## Crystals that contain silicon: transverse speed of sound, formation energy and longitudinal speed of sound

Below are 11 crystals that contain silicon. For each one, the table gives transverse speed of sound, formation energy and longitudinal speed of sound. The values come from PW91 calculations in VASP.

```
crystal    structure  transverse speed of sound (km/s)  formation energy (eV/atom)  longitudinal speed of sound (km/s)
SiSn2Pb        P-4m2                             1.813                      0.2188                                 3.3
SiTeS     I2_12_12_1                             1.962                     −0.3050                                 3.2
SiGe       NiAs type                             2.400                      0.3698                                 4.8
HfSiC2         P-4m2                             2.481                     −0.0381                                 5.6
SiGe        wurtzite                             3.760                      0.0488                                 6.2
SiGe     zinc blende                             3.807                      0.0357                                 6.2
Si6GeSn          R3m                             3.950                      0.0844                                 6.6
CrSi2         P6_222                             5.523                     −0.3037                                 8.9
SiC        NiAs type                             6.289                      0.5371                                10.7
SiC        rock salt                             6.934                      0.4925                                11.2
SiC      zinc blende                             7.699                     −0.2813                                12.1
```

The transverse speed of sound ranges from 1.813 km/s for SiSn2Pb to 7.699 km/s for SiC (zinc blende). Sort the crystals by transverse speed of sound. The longitudinal speed of sound then mostly rises along the list. So a higher transverse speed of sound tends to go with a higher longitudinal speed of sound. The tendency does not hold for SiTeS and SiSn2Pb. The transverse speed of sound is 1.962 km/s for SiTeS and 1.813 km/s for SiSn2Pb. The longitudinal speed of sound is 3.2 km/s for SiTeS and 3.3 km/s for SiSn2Pb, so lower for SiTeS. 4 crystals here contain carbon. Their mean transverse speed of sound is 5.851 km/s. For the others, it is 3.316 km/s.